Below are 8 crystals of space group Pmn2_1 that contain nitrogen. Their shear modulus, Debye temperature, lattice parameter a and longitudinal speed of sound come from PBEsol calculations carried out in the unnamed plane-wave code.

| crystal | shear modulus (GPa) | elastic Debye temperature (K) | a (Å) | longitudinal speed of sound (km/s) |
|---|---|---|---|---|
| ZrHfN | 95.31 | 407.92 | 3.24 | 5.59 |
| ScInN2 | 45.94 | 402.74 | 3.49 | 6.20 |
| Al2PN | 51.33 | 581.87 | 3.42 | 8.16 |
| B2PN | 204.16 | 1271.26 | 2.86 | 12.44 |
| TiWN | 154.65 | 533.36 | 2.92 | 6.56 |
| ZrTiN | 105.10 | 572.28 | 3.14 | 7.44 |
| SiCN2 | 140.03 | 1055.82 | 2.62 | 11.10 |
| HfTiN | 110.10 | 465.56 | 3.12 | 5.98 |

Crystals with a higher shear modulus mostly have a smaller lattice parameter a. B2PN and SiCN2 go against this tendency: B2PN has the higher shear modulus (204.16 GPa against 140.03 GPa), yet its lattice parameter a, 2.86 Å, is larger than that of SiCN2, 2.62 Å. Of all entries, ScInN2 has the largest lattice parameter a (3.49 Å) and SiCN2 has the smallest (2.62 Å).